The following table contains calculated formation energy, density, band gap and mean nearest-neighbour distance for 7 crystals of space group P2_1/c. All calculations used PBEsol and were run in VASP. Calculations at the PBEsol level generally underestimate band gaps relative to experiment.

\begin{tabular}{lrrrr}
\hline
crystal & formation energy (eV/atom) & density (g/cm³) & band gap (eV) & mean nearest-neighbour distance (Å) \\
\hline
BaLa2ZrO6 & -3.247 & 6.0 & 2.34 & 2.21 \\
HfNbO4 & -3.074 & 7.7 & 0.00 & 2.04 \\
HfTaO4 & -3.094 & 9.7 & 0.00 & 2.03 \\
HfWO4 & -2.638 & 10.0 & 0.00 & 2.01 \\
CaMg2WO6 & -2.646 & 5.3 & 2.98 & 1.97 \\
HfVO4 & -2.978 & 7.4 & 0.00 & 1.94 \\
Ca2GeO4 & -2.643 & 3.6 & 3.95 & 1.92 \\
\hline
\end{tabular}

On the whole, the mean nearest-neighbour distance tends to be smaller where the formation energy is higher. The trend does not hold for HfWO4 and HfVO4. The formation energy is higher for HfWO4 (−2.638 eV/atom) than for HfVO4 (−2.978 eV/atom), but the mean nearest-neighbour distance of HfWO4, 2.01 Å, is larger than the 1.94 Å of HfVO4.